# Distance to the site's neighbours, density of states near the Fermi level and change in volume per atom for point defects in crystals that contain tin

The table below lists the distance to the site's neighbours, density of states near the Fermi level and change in volume per atom of 9 point defects in crystals that contain tin, calculated with PBE in GPAW.

```
crystal    crystal structure                      defect  mean distance to neighbours (Å)  DOS within 0.4 eV of the Fermi level (states/eV per atom)  change in volume (%)
Sn                      Cmce                    12.5% Pb                             3.42                                                       0.57                 2.161
Ge7Sn3                    Cm                    16.7% Sb                             2.78                                                       0.16                 1.267
GeSn             zinc blende                    6.25% As                             2.74                                                       0.13                 0.897
Ge2Sn                   P3m1  Al-doped, cell of 24 atoms                             2.65                                                       0.15                 0.170
SiGe2Sn                   Pm                    8.33% As                             2.60                                                       0.15                 0.725
Si3Ge4Sn                P3m1  Ga-doped, cell of 32 atoms                             2.46                                                       0.09                -1.626
Si5Sn3                  P3m1   B-doped, cell of 32 atoms                             2.25                                                       0.10                -2.841
Si2GeSnC2              I-4m2  As-doped, cell of 30 atoms                             2.02                                                       0.13                -1.728
SnGeSiC                 P3m1                     11.1% B                             2.00                                                       0.09                 0.392
```

There is a general tendency for the density of states near the Fermi level to be higher in crystals whose distance to the site's neighbours is larger, with some departures. An exception is GeSn with 6.25% As: its distance to the site's neighbours (2.74 Å) is larger than that of SiGe2Sn with 8.33% As (2.60 Å), yet its density of states near the Fermi level (0.13 states/eV per atom) is lower than that of SiGe2Sn with 8.33% As (0.15 states/eV per atom). The distance to the site's neighbours ranges from 2.00 Å for SnGeSiC with 11.1% B to 3.42 Å for Sn with 12.5% Pb. Averaged over the 5 crystals that contain silicon, the distance to the site's neighbours is 2.27 Å. For the rest of the table the mean is 2.90 Å.